Distance to the site's neighbours and density of states near the Fermi level of gallium-doped crystals

The table below contains 12 gallium-doped crystals. For each of them it gives the distance to the site's neighbours and density of states near the Fermi level, which were calculated with PBEsol using VASP.

```
crystal,crystal structure,defect,mean distance to neighbours (Å),DOS within 0.4 eV of the Fermi level (states/eV per atom)
Hf2SnC,P6_3/mmc,"Ga-doped, cell of 32 atoms",3.148,0.330
Zr3Tl,Pm-3n,"Ga-doped, cell of 32 atoms",3.058,0.979
YAgGe,P-62m,"Ga-doped, cell of 27 atoms",2.873,0.247
Ti3Sn,P6_3/mmc,"Ga-doped, cell of 24 atoms",2.842,1.160
HgPtSn,half-Heusler,"Ga-doped, cell of 24 atoms",2.824,0.390
TiAl,P4/mmm,"Ga-doped, cell of 32 atoms",2.806,0.885
Al3NiPt,P3m1,"Ga-doped, cell of 30 atoms",2.724,0.218
Pt2SiGe,Pmn2_1,"Ga-doped, cell of 32 atoms",2.674,0.249
AlRe3,Cmcm,"Ga-doped, cell of 24 atoms",2.671,0.626
SiSn,R-3m,"Ga-doped, cell of 28 atoms",2.551,0.211
Si7Ge3Sn2,P3m1,"Ga-doped, cell of 36 atoms",2.470,0.095
Si4GeC3,P-43m,"Ga-doped, cell of 32 atoms",2.143,0.184
```

The distance to the site's neighbours and the density of states near the Fermi level tend to go together in this table: a larger distance to the site's neighbours usually comes with a higher density of states near the Fermi level. Ga-doped YAgGe and Ga-doped AlRe3 go against this tendency. The distance to the site's neighbours of Ga-doped YAgGe (2.873 Å) is larger than that of Ga-doped AlRe3 (2.671 Å), yet its density of states near the Fermi level (0.247 states/eV per atom) is lower than the density of states near the Fermi level of Ga-doped AlRe3 (0.626 states/eV per atom). Another case is Ga-doped Hf2SnC, whose distance to the site's neighbours of 3.148 Å is larger than the 2.842 Å of Ga-doped Ti3Sn, while its density of states near the Fermi level, 0.330 states/eV per atom, is lower than the 1.160 states/eV per atom of Ga-doped Ti3Sn. The mean density of states near the Fermi level is 0.185 states/eV per atom for the 4 crystals that contain silicon and 0.604 states/eV per atom for all the others. The highest density of states near the Fermi level in the table belongs to Ga-doped Ti3Sn, at 1.160 states/eV per atom. The lowest belongs to Ga-doped Si7Ge3Sn2, at 0.095 states/eV per atom.